**Mean nearest-neighbour distance, surface energy and band gap of films that contain phosphorus**

Below are mean nearest-neighbour distance, surface energy and band gap of 14 films that contain phosphorus, calculated with r2SCAN+rVV10 using the unnamed code.

| crystal | crystal structure | film | mean nearest-neighbour distance (Å) | surface energy (J/m²) | band gap (eV) |
|---|---|---|---|---|---|
| YP5(001) | P2_1/m | 5.2 Å | 2.24 | 1.18 | 0.0 |
| Al4SbAsP2(11-20) | R3m | 6.0 Å | 2.39 | 0.95 | 0.3 |
| Al5As3P2(11-20) | R3m | 8.0 Å | 2.38 | 1.02 | 1.6 |
| In6SbAs2P3(10-10) | P31m | 19.2 Å | 2.58 | 0.65 | 0.9 |
| Al3GaP2N2(11-20) | P3m1 | 7.0 Å | 2.01 | 0.70 | 1.8 |
| CoP2(010) | P2_1/c | 8.3 Å | 2.16 | 2.07 | 0.0 |
| ZnSnAsP(010) | Cc | 8.1 Å | 2.41 | 0.85 | 0.8 |
| AlGa3PN3(010) | Cm | 8.3 Å | 1.94 | 1.08 | 1.6 |
| AlGaIn3P5(010) | Cm | 6.0 Å | 2.41 | 0.97 | 0.9 |
| HgP4(010) | P2_1/c | 15.6 Å | 2.25 | 0.85 | 0.7 |
| AlP(10-10) | wurtzite | 10.0 Å | 2.32 | 1.03 | 2.1 |
| BP(110) | zinc blende | 20.9 Å | 1.95 | 2.33 | 0.6 |
| GaP(110) | zinc blende | 7.8 Å | 2.33 | 1.04 | 1.5 |
| ScAl2GaP4(110) | P4/mmm | 5.2 Å | 2.45 | 0.66 | 0.0 |

The highest surface energy in the table belongs to BP(110), at 2.33 J/m², and the lowest to In6SbAs2P3(10-10), at 0.65 J/m². Crystals with a larger mean nearest-neighbour distance mostly have a lower surface energy.

The trend does not hold for Al5As3P2(11-20) and Al3GaP2N2(11-20). Although the mean nearest-neighbour distance of Al5As3P2(11-20) is larger (2.38 Å versus 2.01 Å), its surface energy is higher (1.02 J/m² versus 0.70 J/m²). AlGa3PN3(010) and BP(110) match closely in mean nearest-neighbour distance (1.94 Å, 1.95 Å) and still differ clearly in surface energy (1.08 J/m², 2.33 J/m²).